The table below lists the Poisson's ratio, elastic constant C11 and volume per atom of 12 crystals that contain germanium, all calculated with rev-vdW-DF2 in CP2K 2026.2.

```
crystal,Poisson's ratio,C11 (GPa),volume per atom (Å³)
GeO2 (rutile),0.2366,274,9.8
GeSiC2 (P-6m2),0.2786,431,15.2
GeS (R3m),0.2319,106,21.1
SiGe (zinc blende),0.1963,128,22.0
GeSe (R3m),0.2309,98,23.9
Ge2TeS (P4/mmm),0.2033,107,24.4
Sc3GaGe (Pm-3m),0.2453,168,25.0
Ge2TeSe (P4/mmm),0.1994,103,25.4
Si3Ge5Pb2 (I-4m2),0.2512,98,26.2
GeSb2Se4 (R3m),0.2389,87,26.6
GeSn (wurtzite),0.2416,84,30.2
GeSn (zinc blende),0.2431,68,30.3
```

Most of the time, the crystals whose elastic constant C11 is higher are the ones whose volume per atom is smaller. This does not hold for Sc3GaGe and GeS, though: the elastic constant C11 of Sc3GaGe is higher (168 GPa compared with 106 GPa), yet its volume per atom is larger than that of GeS (25.0 Å³ compared with 21.1 Å³). Of all the crystals in the table, GeSiC2 has the highest elastic constant C11 (431 GPa) and GeSn (zinc blende) the lowest (68 GPa).